# Crystals that contain germanium and their calculated Debye temperature and volume per atom

Below are the Debye temperature and volume per atom of 9 crystals that contain germanium. They were calculated with PET-OMAD-S. The program was UPET. The mean atomic mass is fixed by the composition. It was not calculated.

```
crystal,structure,elastic Debye temperature (K),mean atomic mass (u),volume per atom (Å³)
BaGeF6,R-3m,313.8,40,13.80
Pd4Si3Ge,R3,226.7,73,14.28
Ti2Pd3WGe3,Amm2,334.0,91,15.11
HfTi3Si2Ge2,Pm,453.3,65,15.64
TaNbSiGe,Pmm2,317.2,94,16.14
Ge3SnSe4,C2/m,257.0,82,22.63
Ba3Ge7Pb2,C2/m,183.1,111,26.45
GePb4TeSe4,R3m,182.0,134,27.91
GeSn2Pb4C,P3m1,109.0,144,31.38
```

The table shows a tendency. The mean atomic mass mostly falls as the Debye temperature grows. TaNbSiGe and Pd4Si3Ge form an exception. TaNbSiGe has the higher Debye temperature of the two, with 317.2 K against 226.7 K. Its mean atomic mass, however, is higher, with 94 u against 73 u. The 3 crystals that contain lead have a mean Debye temperature of 158.0 K. The remaining crystals have a mean of 317.0 K.